For 10 films that contain oxygen, the ionisation energy, minimum direct gap and electron affinity were calculated with HSE06, using the unnamed plane-wave code. The results are given in the following table. The crystal structures had been relaxed beforehand with PBEsol.

```
crystal           crystal structure                     film  ionisation energy (eV)  minimum direct gap (eV)  electron affinity (eV)
Ba2Cu2O3(100)                     –  13 Å, Ba at the surface                    4.47                     3.38                   1.204
PbO2(100)                      Pbcn                    5.1 Å                    8.50                     1.67                   6.828
Ca4As2O(100)                 I4/mmm                   11.2 Å                    3.06                     0.34                   2.723
La5Bi5S2O18(001)                  –   10 Å, S at the surface                    6.59                     1.25                   5.344
GeO2(0001)                   P3_121                    9.5 Å                    9.54                     5.24                   4.334
Cu4SeO(110)                   P-43m                    9.9 Å                    5.87                     0.71                   5.186
Cu2O(111)                     Pn-3m                    9.8 Å                    5.45                     1.89                   3.555
LiGeBO4(100)                    I-4                   11.3 Å                    8.45                     5.40                   3.111
SiO2(100)                  P4_12_12                   10.1 Å                    8.16                     3.96                   4.203
NbAlO4(100)                    P2_1                   14.6 Å                    8.61                     4.03                   4.589
```

The largest minimum direct gap in the table was found for LiGeBO4(100) (5.40 eV), the smallest for Ca4As2O(100) (0.34 eV). In most cases, a larger minimum direct gap was accompanied by a higher ionisation energy. This did not hold for Ba2Cu2O3(100) and La5Bi5S2O18(001). The minimum direct gap of Ba2Cu2O3(100), 3.38 eV, exceeded that of La5Bi5S2O18(001), 1.25 eV, but the ionisation energy of Ba2Cu2O3(100) was lower, at 4.47 eV against 6.59 eV. LiGeBO4(100) and NbAlO4(100) also departed from the tendency: the minimum direct gap of LiGeBO4(100) was larger (5.40 eV compared with 4.03 eV), but its ionisation energy (8.45 eV) was lower than the ionisation energy of NbAlO4(100) (8.61 eV).